# Summary of bulk modulus, formation energy and Young's modulus for crystals of space group P2/m

The following table contains calculated values of the bulk modulus, formation energy and Young's modulus for 9 crystals of space group P2/m. The calculations were performed in UPET with PET-OMat-S.

```
crystal,bulk modulus (GPa),formation energy (eV/atom),Young's modulus (GPa)
ZrTi2WN4,275.82,-1.31,329
CrFeB8,256.83,-0.24,501
YScIn2N4,160.64,-0.78,217
Nd2Fe3Ru3Si4,142.54,-0.56,191
Sc4FeCo3Rh4,131.14,-0.54,141
Mn4Fe3Pd3Pt2,108.49,-0.09,151
Sc2InBN4,96.91,-0.87,122
Au3PdSb,74.75,-0.06,32
Zn2PbN2,57.65,0.50,101
```

A tendency is apparent: where the formation energy is higher, the bulk modulus is usually lower. One exception is CrFeB8, compared with Sc2InBN4. Although the formation energy of CrFeB8 is higher (-0.24 eV/atom against -0.87 eV/atom), its bulk modulus (256.83 GPa) is higher than that of Sc2InBN4 (96.91 GPa). The highest formation energy in the table belongs to Zn2PbN2 (0.50 eV/atom). The lowest belongs to ZrTi2WN4 (-1.31 eV/atom).